Shear modulus, Poisson's ratio and volume per atom of crystals of two elements

For 10 crystals of two elements I have computed the shear modulus, Poisson's ratio and volume per atom with MACE-MPA-0+D3(BJ), using MACE 0.3.16. The results are collected in the table below.

| crystal | structure | shear modulus (GPa) | Poisson's ratio | volume per atom (Å³) |
|---|---|---|---|---|
| TiO2 | fluorite | 97.16 | 0.331 | 9.2 |
| NbN | I4_1md | 179.21 | 0.305 | 10.8 |
| ZnS | wurtzite | 30.39 | 0.327 | 19.5 |
| Mg2Si | antifluorite | 35.74 | 0.235 | 20.3 |
| GaS | R-3m | 25.02 | 0.226 | 22.1 |
| RbF | rock salt | 13.52 | 0.278 | 22.4 |
| HfSe2 | CdI2 type | 25.80 | 0.172 | 23.9 |
| AlSe | R3m | 20.96 | 0.270 | 24.5 |
| InP | wurtzite | 27.95 | 0.320 | 25.9 |
| Bi2Te3 | R-3m | 18.29 | 0.302 | 33.9 |

- No crystal in the table exceeds Bi2Te3 in volume per atom (33.9 Å³), and none falls below TiO2 (9.2 Å³).
- On the whole, crystals with a larger volume per atom have a lower shear modulus, although there are exceptions.
- I note an exception in InP and RbF. Although InP has a larger volume per atom (25.9 Å³) than RbF (22.4 Å³), its shear modulus of 27.95 GPa is higher than the 13.52 GPa found for RbF.